Crystals that contain gallium: minimum direct gaps

The table below lists the minimum direct gaps of 11 crystals that contain gallium, calculated with r2SCAN in VASP. Before these calculations, the structures were relaxed with PBE. The column for mean atomic mass needs no calculation, since it follows from the chemical formula.

```
crystal       structure  minimum direct gap (eV)  mean atomic mass (u)
Ga2CdO4          spinel                      2.2                    45
Al3GaAsP3          Pmm2                      1.9                    40
Ga2HgS4             I-4                      1.9                    67
Al6GaAs6P          Imm2                      1.8                    51
Al2GaB3P3N3        P31m                      1.3                    24
Al6Ga2P7N            Cm                      0.9                    33
Al3Ga3Sb2As4         Cm                      0.9                    69
Ga7InAs7P            Cm                      0.5                    72
AlGa3Sb4          P-43m                      0.4                    90
Ga4SbAs2P          Pmm2                      0.3                    73
AlGa2In2Sb5        Imm2                      0.2                   100
```

Crystals with a higher mean atomic mass mostly have a smaller minimum direct gap. Not every pair follows the pattern. For Ga2HgS4 and Al6Ga2P7N, the mean atomic masses are 67 u and 33 u, so Ga2HgS4 has the higher mean atomic mass, yet the minimum direct gaps are 1.9 eV and 0.9 eV, and the minimum direct gap of Ga2HgS4 is the larger one. A further case of this kind is Ga2CdO4 compared with Al2GaB3P3N3. Although Ga2CdO4 has the higher mean atomic mass of the two, at 45 u against 24 u, its minimum direct gap is larger, at 2.2 eV against 1.3 eV. Averaged over the 4 crystals that contain antimony, the minimum direct gap is 0.5 eV, compared with 1.5 eV for the rest.